The following table gives the calculated mean nearest-neighbour distance, effective electron mass and band gap for each of 8 crystals of space group Pnma that contain sulfur. All values were obtained with r2SCAN in VASP.

| crystal | mean nearest-neighbour distance (Å) | electron mass (mₑ) | band gap (eV) |
|---|---|---|---|
| Ca3GeS | 2.80 | 0.99 | 0.92 |
| Lu2S3 | 2.71 | 0.43 | 1.02 |
| SnS | 2.63 | 0.28 | 1.17 |
| BaZrS3 | 2.67 | 0.33 | 1.35 |
| AgSbS2 | 2.48 | 0.36 | 1.47 |
| BaHfS3 | 2.65 | 0.31 | 1.57 |
| BiSI | 2.80 | 0.38 | 2.18 |
| LaLuS3 | 2.69 | 1.15 | 2.66 |

On the whole, crystals with a larger effective electron mass also have a larger mean nearest-neighbour distance. The tendency does not hold in every case. Compare LaLuS3 and BiSI: the former has the larger effective electron mass (1.15 mₑ against 0.38 mₑ), but its mean nearest-neighbour distance is smaller (2.69 Å against 2.80 Å).